The table below lists the effective electron mass and density of 6 crystals that contain niobium, which we calculate with revPBE in SIESTA. Unlike the other values, the mean atomic mass follows directly from the formula.

| crystal | structure | electron mass (mₑ) | mean atomic mass (u) | density (g/cm³) |
|---|---|---|---|---|
| Nb3N5 | Cmcm | 0.392 | 44 | 5.492 |
| KNaTaNbO6 | Pmmm | 0.408 | 43 | 5.503 |
| NbTl3Se4 | I-43m | 1.281 | 128 | 6.213 |
| Na2TaNbO6 | R3 | 0.736 | 42 | 5.489 |
| NaLiTaNbO6 | R3 | 1.279 | 40 | 5.518 |
| Li2NbBiO6 | R3 | 1.027 | 41 | 5.708 |

In most cases, a higher density goes together with a larger effective electron mass. The tendency does not hold for Nb3N5 and Na2TaNbO6. With 5.492 g/cm³ against 5.489 g/cm³, Nb3N5 has the higher density, yet its effective electron mass (0.392 mₑ) is smaller than that of Na2TaNbO6 (0.736 mₑ). The effective electron mass ranges from 0.392 mₑ for Nb3N5 to 1.281 mₑ for NbTl3Se4. With 5.503 g/cm³ and 5.518 g/cm³, KNaTaNbO6 and NaLiTaNbO6 hardly differ in density. Their effective electron masses, 0.408 mₑ and 1.279 mₑ, differ clearly.

Expect slightly too large volumes from revPBE, and therefore slightly too low densities.